## A table of mean nearest-neighbour distance and formation energy for crystals that contain hafnium

Using the unnamed code at the r2SCAN level, the mean nearest-neighbour distance and formation energy were worked out for 7 crystals that contain hafnium, as the table shows.

\begin{tabular}{lrrr}
\hline
crystal & structure & mean nearest-neighbour distance (Å) & formation energy (eV/atom) \\
\hline
HfSnO4 & I4\_1/a & 2.0033 & -2.748 \\
HfSnPb2O6 & P4/mmm & 2.2100 & -2.142 \\
HfTiGe2O6 & P4/mmm & 2.0992 & -2.140 \\
Zr3HfCN3 & Pm-3m & 2.3008 & -1.744 \\
Zr4HfSe10 & R-3m & 2.6780 & -1.218 \\
HfTiSiGe & Pmma & 2.6791 & -0.443 \\
Hf2Cu & I4/mmm & 2.8295 & -0.154 \\
\hline
\end{tabular}

The mean nearest-neighbour distance ranged from 2.0033 Å for HfSnO4 to 2.8295 Å for Hf2Cu. Where the formation energy was higher, the mean nearest-neighbour distance was usually larger too. One exception was HfTiGe2O6 compared with HfSnPb2O6. Its formation energy was higher, at -2.140 eV/atom versus -2.142 eV/atom, but its mean nearest-neighbour distance, at 2.0992 Å, was smaller than the 2.2100 Å of HfSnPb2O6. It should be kept in mind that such calculations could not settle whether all of these crystals were makeable, as some existed only on paper.